Table of crystals of space group P-3m1 with band gap and mean nearest-neighbour distance

Below are 7 crystals of space group P-3m1 with their band gap and mean nearest-neighbour distance. All values are calculated: optB88-vdW, run in SIESTA.

```
crystal   band gap (eV)  mean nearest-neighbour distance (Å)
TaPtSe4            0.00                                 2.60
GeBi4Te7           0.46                                 3.12
Al2CuRu3           0.00                                 2.58
TiAl2Ru3           0.00                                 2.61
Re2MoO9            0.00                                 1.88
Sb2Te3             0.23                                 3.09
SrCd2As2           0.15                                 2.85
```

Crystals with a larger mean nearest-neighbour distance mostly have a larger band gap too. The mean nearest-neighbour distance is largest for GeBi4Te7, with 3.12 Å, and smallest for Re2MoO9, with 1.88 Å.